Log entry: ionisation energy, electron affinity and band gap of films that contain oxygen

This entry collects ionisation energy, electron affinity and band gap of 9 films that contain oxygen. We calculated everything with PBE, using GPAW.

| crystal | crystal structure | film | ionisation energy (eV) | electron affinity (eV) | band gap (eV) |
|---|---|---|---|---|---|
| Sn3S2O4(100) | – | 7 Å, S at the surface | 6.1 | 5.818 | 0.32 |
| Zn3S2O(10-10) | – | 10 Å, O at the surface | 5.7 | 4.076 | 1.60 |
| TiSiO4(100) | Pmn2_1 | 7.1 Å | 5.9 | 4.355 | 1.55 |
| ZrHfO4(100) | Cmmm | 10.3 Å | 6.9 | 4.361 | 2.56 |
| SiO2(100) | – | 13 Å, O at the surface | 8.3 | 3.870 | 4.47 |
| TaNbO5(010) | P2_1/m | 3.9 Å | 6.8 | 4.020 | 2.75 |
| GeO2(001) | – | 11 Å, O at the surface | 8.1 | 6.031 | 2.09 |
| Ti2N2O(010) | Cc | 7.7 Å | 6.3 | 4.529 | 1.73 |
| ZrWN2O2(010) | Pc | 15.3 Å | 6.6 | 4.908 | 1.70 |

Roughly speaking, band gap follows ionisation energy: a higher ionisation energy mostly goes with a larger band gap. Sn3S2O4(100) and Zn3S2O(10-10) don't fit this. The ionisation energy of Sn3S2O4(100) is higher (6.1 eV vs. 5.7 eV), but its band gap of 0.32 eV is smaller than the 1.60 eV of Zn3S2O(10-10).